Using the unnamed code with r2SCAN, we computed the outward shift of the neighbours and gap between filled and empty levels of 10 point defects in crystals that contain oxygen. The table gives the values.

\begin{tabular}{lrrrr}
\hline
crystal & crystal structure & defect & mean outward shift of neighbours (Å) & gap between filled and empty levels (eV) \\
\hline
HfGeO4 & I4\_1/a & O vacancy, cell of 23 atoms & -0.310 & 3.32 \\
YAlIn2O6 & R3 & In-on-Y antisite, cell of 40 atoms & -0.049 & 2.96 \\
Al2GaInO6 & R3 & O vacancy (3-fold site), cell of 39 atoms & -0.051 & 2.66 \\
PdN2O6 & – & N vacancy, sheet, cell of 35 atoms & -0.367 & 1.34 \\
Mg2ZnHgO4 & Amm2 & Zn-on-Hg antisite, cell of 32 atoms & -0.237 & 1.27 \\
GeSnO4 & P2/c & Ge vacancy, cell of 23 atoms & 0.135 & 0.37 \\
Sr3GeO5 & P-43m & Sr vacancy, cell of 35 atoms & 0.245 & 0.28 \\
In2Ge2O7 & Fd-3m & Ge vacancy, cell of 43 atoms & 0.193 & 0.04 \\
Hf2SiSnO8 & I-4m2 & Hf vacancy (4-fold site), cell of 23 atoms & 0.073 & 0.00 \\
AlCuO2 & P6\_3/mmc & Al-on-Cu antisite, −2.4\% biaxial strain in the (0001) plane, cell of 32 atoms & 0.025 & 0.00 \\
\hline
\end{tabular}

Crystals with a larger gap between filled and empty levels mostly had a smaller outward shift of the neighbours, though not in every case. The trend did not hold for the Sr vacancy in Sr3GeO5 and the Hf vacancy in Hf2SiSnO8: the Sr vacancy in Sr3GeO5 had the larger gap between filled and empty levels (0.28 eV, against 0.00 eV for the Hf vacancy in Hf2SiSnO8), but its outward shift of the neighbours, 0.245 Å, was larger than that of the Hf vacancy in Hf2SiSnO8, 0.073 Å. The Sr vacancy in Sr3GeO5 came out with the largest outward shift of the neighbours, 0.245 Å, while the N vacancy in PdN2O6 had the smallest outward shift of the neighbours, −0.367 Å.